Films that contain carbon: mean nearest-neighbour distance and surface energy

For 17 films that contain carbon, UPET 0.3.1 calculations at the PET-MAD-S 1.6 level give the mean nearest-neighbour distance and surface energy shown below.

| crystal | crystal structure | film | mean nearest-neighbour distance (Å) | surface energy (J/m²) |
|---|---|---|---|---|
| TaNbWC3(010) | Imm2 | 6.7 Å | 2.14 | 1.294 |
| HfNbC2(11-20) | P-6m2 | 4.8 Å | 2.10 | 3.591 |
| Ti2CN(11-20) | R-3m | 9.1 Å | 2.05 | 3.541 |
| RbC2N3(010) | Pbcm | 9.8 Å | 1.48 | 0.138 |
| Ta3CN2(010) | Amm2 | 9.0 Å | 2.04 | 3.493 |
| ZrSiC2(10-10) | P6_3mc | 11.4 Å | 1.93 | 1.107 |
| SrHfB2C2(11-20) | P-3m1 | 5.9 Å | 1.97 | 1.101 |
| Si2GeC(11-20) | R3m | 10.0 Å | 2.01 | 0.549 |
| Zr2HfCN2(010) | Immm | 4.6 Å | 2.25 | 1.813 |
| Ta2Nb2Mo2C3(001) | C2/m | 14.0 Å | 2.13 | 2.494 |
| TaNbTeC(100) | Imm2 | 9.6 Å | 2.33 | 0.991 |
| Ge2PbC(11-20) | P-6m2 | 3.9 Å | 2.11 | 0.950 |
| TaC(001) | rock salt | 9.0 Å | 2.13 | 1.454 |
| Hf3C2N(001) | I4/mmm | 6.9 Å | 2.24 | 2.020 |
| HfTaC2(110) | P4/mmm | 4.6 Å | 2.20 | 1.879 |
| ZrNbC2(11-20) | R-3m | 9.7 Å | 2.17 | 3.369 |
| Hf3CN2(010) | Immm | 6.9 Å | 2.23 | 1.707 |

Of all entries, TaNbTeC(100) has the largest mean nearest-neighbour distance (2.33 Å) and RbC2N3(010) the smallest (1.48 Å). Mean nearest-neighbour distance and surface energy are not clearly related in these data. Mean nearest-neighbour distance barely separates Ta2Nb2Mo2C3(001) from Ge2PbC(11-20) (2.13 Å, 2.11 Å). Surface energy does: 2.494 J/m² against 0.950 J/m².